For 8 point defects in crystals that contain antimony, the distance to the site's neighbours and change in volume per atom were obtained from PBE calculations carried out in VASP, and the results are compiled below.

| crystal | crystal structure | defect | mean distance to neighbours (Å) | change in volume (%) |
|---|---|---|---|---|
| AlGa2Sb3 | P3m1 | 12.5% Zn | 2.655 | -0.6 |
| Al2Ga3Sb5 | R3m | Pb-doped, cell of 30 atoms | 2.964 | 2.8 |
| AlGaSbAs | R3m | O-doped, cell of 28 atoms | 2.253 | -3.1 |
| In5Sb4As | I-4m2 | 10% Ti | 2.719 | -1.2 |
| In2SbP | P-4m2 | 12.5% Sn | 2.774 | 1.4 |
| Zr2Rh2BiSb | R3m | Sn-doped, cell of 24 atoms | 2.765 | -0.4 |
| GaIn2SbAs2 | P3m1 | Zn-doped, cell of 24 atoms | 2.611 | -0.5 |
| GaAlSb2 | P-4m2 | 12.5% Cd | 2.799 | 0.8 |

Crystals with a larger distance to the site's neighbours tend to show a larger change in volume per atom as well. One counterexample is found in In5Sb4As with 10% Ti, whose distance to the site's neighbours is larger than that of Zn-doped GaIn2SbAs2 (2.719 Å against 2.611 Å) while its change in volume per atom is smaller (-1.2 % against -0.5 %).